## Calculation of transverse speed of sound, Poisson's ratio, Young's modulus and longitudinal speed of sound for crystals of four elements

Calculated values of the transverse speed of sound, Poisson's ratio, Young's modulus and longitudinal speed of sound are reported here for 8 crystals of four elements. All calculations were carried out in MACE 0.3.16 at the MACE-MPA-0 level.

| crystal | structure | transverse speed of sound (km/s) | Poisson's ratio | Young's modulus (GPa) | longitudinal speed of sound (km/s) |
|---|---|---|---|---|---|
| Ga4In4As5P3 | P3m1 | 2.4 | 0.3027 | 70 | 4.418 |
| Ba2BiPO6 | Fm-3m | 2.8 | 0.3083 | 150 | 5.351 |
| ScAlCu2O4 | P2/m | 3.5 | 0.3257 | 154 | 6.947 |
| Al4CoCuO8 | F-43m | 4.2 | 0.3080 | 202 | 8.010 |
| MgZn2HgSe4 | Pmm2 | 1.9 | 0.3295 | 50 | 3.714 |
| In4PIO4 | C2/m | 1.9 | 0.3518 | 58 | 4.043 |
| ScZr2Ru3P3 | Amm2 | 3.5 | 0.3208 | 237 | 6.731 |
| MnFeNiPd | Pmmm | 2.9 | 0.2910 | 189 | 5.336 |

A tendency is seen for the transverse speed of sound to rise with the Young's modulus: a higher Young's modulus mostly goes with a higher transverse speed of sound. This tendency is not followed by ScZr2Ru3P3 and Al4CoCuO8. Although ScZr2Ru3P3 has the higher Young's modulus (237 GPa, compared with 202 GPa for Al4CoCuO8), its transverse speed of sound of 3.5 km/s is lower than the 4.2 km/s of Al4CoCuO8. The lowest Young's modulus was calculated for MgZn2HgSe4 and the highest for ScZr2Ru3P3, with values of 50 GPa and 237 GPa respectively.